Calculated volume per atom and minimum optical phonon frequency for crystals of space group R3m

We use UPET to calculate, with PET-OMAD-S, the volume per atom and minimum optical phonon frequency of 13 crystals of space group R3m. The table collects the results.

\begin{tabular}{lrr}
\hline
crystal & volume per atom (Å³) & min. optical phonon at Γ (cm⁻¹) \\
\hline
CdPb3Se3S & 26.111 & 38.7 \\
AlGa3Bi4 & 31.758 & 20.2 \\
ScTiCN & 10.550 & 221.2 \\
TaSiC2 & 12.198 & 139.5 \\
ZnSiSb2 & 27.252 & 40.9 \\
Zn2CdHgTe4 & 31.166 & 21.2 \\
Ge7Sn3 & 26.272 & 31.9 \\
AlCdPS & 22.178 & 67.1 \\
HfNbC & 14.945 & 152.3 \\
LiAsSe2 & 20.630 & 67.5 \\
GaBN2 & 8.568 & 260.7 \\
In2B3As2P3 & 16.757 & -26.1 \\
Ge7Pb3 & 28.075 & 21.4 \\
\hline
\end{tabular}

The volume per atom ranges from 8.568 Å³ for GaBN2 to 31.758 Å³ for AlGa3Bi4. Where the minimum optical phonon frequency is higher, the volume per atom tends to be smaller. Compare ZnSiSb2 and In2B3As2P3. The minimum optical phonon frequency of ZnSiSb2 is higher, 40.9 cm⁻¹ against −26.1 cm⁻¹, but its volume per atom is larger: 27.252 Å³ against 16.757 Å³. The 3 crystals that contain carbon have a mean volume per atom of 12.564 Å³, while the others average 23.877 Å³.

We write imaginary phonon frequencies here with a minus sign. Any such entry indicates that this form of the structure is unstable.